## Computed effective electron mass and mean nearest-neighbour distance for crystals of space group Cc

Calculated with PBE in GPAW 26.7.0, the effective electron mass and mean nearest-neighbour distance of 15 crystals of space group Cc are collected in the table below.

| crystal | electron mass (mₑ) | mean nearest-neighbour distance (Å) |
|---|---|---|
| AlGa2As3 | 0.04 | 2.487 |
| GaCuSeS | 0.07 | 2.352 |
| AlAgTeSe | 0.11 | 2.554 |
| Ga2Se3 | 0.15 | 2.425 |
| AlAgSeS | 0.17 | 2.386 |
| AlGaS3 | 0.31 | 2.254 |
| BaSeS | 0.31 | 2.606 |
| ScAlInN3 | 0.34 | 1.988 |
| Si2GeN4 | 0.44 | 1.768 |
| SnO2 | 0.50 | 1.955 |
| GeO2 | 0.50 | 1.775 |
| GeTe4C | 0.51 | 2.340 |
| SiO2 | 0.56 | 1.632 |
| GeSe4C | 1.28 | 2.123 |
| ZrSiN2O | 2.25 | 1.744 |

Crystals with a larger mean nearest-neighbour distance mostly have a smaller effective electron mass. Compare BaSeS and GaCuSeS. Although the mean nearest-neighbour distance of BaSeS is larger (2.606 Å against 2.352 Å), its effective electron mass (0.31 mₑ) is larger than the 0.07 mₑ of GaCuSeS.

Of all entries, BaSeS shows the largest mean nearest-neighbour distance and SiO2 the smallest, with 2.606 Å and 1.632 Å respectively. Along the series SiO2 1.632 Å, GeO2 1.775 Å, SnO2 1.955 Å, where one element moves down its group, the mean nearest-neighbour distance rises at each step.